# Results for crystals that contain iridium: densities of states near the Fermi level

The table below lists the densities of states near the Fermi level of 10 crystals that contain iridium, calculated with r2SCAN in VASP 6.6.1. Structural relaxation was done beforehand, with PBEsol. Note the mean atomic mass column: it comes straight from the formula rather than from the calculations.

| crystal | structure | mean atomic mass (u) | DOS within 0.2 eV of the Fermi level (states/eV per atom) |
|---|---|---|---|
| Al4NiIrRu2 | Pmm2 | 70 | 0.20 |
| TiCoIrSi2 | Cmme | 71 | 0.51 |
| IrRuSiGe | Pmn2_1 | 99 | 0.25 |
| TiCo4Ir2W | Amm2 | 106 | 0.68 |
| CoIr | P3m1 | 126 | 1.06 |
| Ir3Ru4 | R-3m | 140 | 0.88 |
| Ni2Ir7 | P-31m | 163 | 1.17 |
| Pd2Ir7 | P-31m | 173 | 1.12 |
| NiPtIr6 | P-6m2 | 176 | 1.66 |
| IrW | Pmma | 188 | 0.58 |

NiPtIr6 has the highest density of states near the Fermi level in the table, at 1.66 states/eV per atom, whereas the lowest density of states near the Fermi level belongs to Al4NiIrRu2, at 0.20 states/eV per atom. The mean atomic mass and the density of states near the Fermi level broadly move together. A crystal with a higher mean atomic mass will usually have a higher density of states near the Fermi level, though not always.

IrW and CoIr go against this tendency. The mean atomic mass is higher for IrW (188 u) than for CoIr (126 u), whereas the density of states near the Fermi level of IrW, 0.58 states/eV per atom, is lower than that of CoIr, 1.06 states/eV per atom. The 3 crystals that contain ruthenium have a mean density of states near the Fermi level of 0.44 states/eV per atom, compared with 0.97 states/eV per atom for the others.